# Minimum direct gap and formation energy for a set of crystals of three elements

Below are minimum direct gap and formation energy for 11 crystals of three elements. These are calculated values, obtained with r2SCAN in GPAW. Mean atomic mass comes from the chemical formula, not from the calculations.

<table>
<tr><th>crystal</th><th>structure</th><th>mean atomic mass (u)</th><th>minimum direct gap (eV)</th><th>formation energy (eV/atom)</th></tr>
<tr><td>Si3Ge12Sn</td><td>Pm</td><td>67.16</td><td>0.283</td><td>0.0346</td></tr>
<tr><td>Ga6SbAs5</td><td>P31m</td><td>76.23</td><td>0.606</td><td>-0.3997</td></tr>
<tr><td>YGaSb2</td><td>P3m1</td><td>100.54</td><td>0.612</td><td>-0.4122</td></tr>
<tr><td>Si8Ge7C</td><td>C2</td><td>46.57</td><td>0.655</td><td>0.0857</td></tr>
<tr><td>Mg3SiSe</td><td>P3m1</td><td>35.99</td><td>0.737</td><td>-0.4281</td></tr>
<tr><td>ZrHfSe4</td><td>P2_1/m</td><td>97.60</td><td>1.014</td><td>-1.4772</td></tr>
<tr><td>Al2PN</td><td>P-4m2</td><td>24.74</td><td>2.168</td><td>-0.9161</td></tr>
<tr><td>RbScSe2</td><td>R-3m</td><td>72.09</td><td>2.386</td><td>-1.8659</td></tr>
<tr><td>SnSiO4</td><td>P2_12_12</td><td>35.13</td><td>3.397</td><td>-2.1780</td></tr>
<tr><td>Zr3HfO8</td><td>C222</td><td>48.35</td><td>4.612</td><td>-3.7324</td></tr>
<tr><td>Sr3Nb2O8</td><td>R-3m</td><td>44.36</td><td>5.010</td><td>-3.1700</td></tr>
</table>

In most cases, the crystal with the larger minimum direct gap has the lower formation energy. The tendency does not hold for Si8Ge7C and Ga6SbAs5. Here Si8Ge7C has the larger minimum direct gap, 0.655 eV against 0.606 eV, but a higher formation energy, 0.0857 eV/atom against -0.3997 eV/atom. For Sr3Nb2O8 the minimum direct gap is 5.010 eV, the largest value here. For Si3Ge12Sn it is 0.283 eV, the smallest value. The 3 crystals that contain oxygen have a mean minimum direct gap of 4.340 eV. The others have a mean of 1.058 eV.